Formation energy and mean nearest-neighbour distance for a set of crystals that contain titanium

The table below lists the formation energy and mean nearest-neighbour distance of 6 crystals that contain titanium, all calculated with PBE in CP2K.

| crystal | structure | formation energy (eV/atom) | mean nearest-neighbour distance (Å) |
|---|---|---|---|
| Hf2TiGeO8 | P1 | -2.9154 | 1.909 |
| TiSn2O6 | C222 | -1.7677 | 1.876 |
| BaTiS3 | P4mm | -1.6309 | 2.551 |
| Hf2Ti2NbC5 | Imm2 | -0.9114 | 2.217 |
| Ti2Ni2PtSi | P2_1/m | -0.6727 | 2.440 |
| Ti3WSi5Ge3 | P2 | -0.3509 | 2.570 |

The formation energy ranges from -2.9154 eV/atom for Hf2TiGeO8 to -0.3509 eV/atom for Ti3WSi5Ge3. There is a general tendency in the table for the formation energy to be higher when the mean nearest-neighbour distance is larger. Hf2TiGeO8 and TiSn2O6 show that the rule can fail. The mean nearest-neighbour distance is larger for Hf2TiGeO8 (1.909 Å) than for TiSn2O6 (1.876 Å), whereas the formation energy is lower for Hf2TiGeO8 (-2.9154 eV/atom) than for TiSn2O6 (-1.7677 eV/atom). With 2.551 Å and 2.570 Å, BaTiS3 and Ti3WSi5Ge3 are close in mean nearest-neighbour distance, yet their formation energy is -1.6309 eV/atom and -0.3509 eV/atom respectively.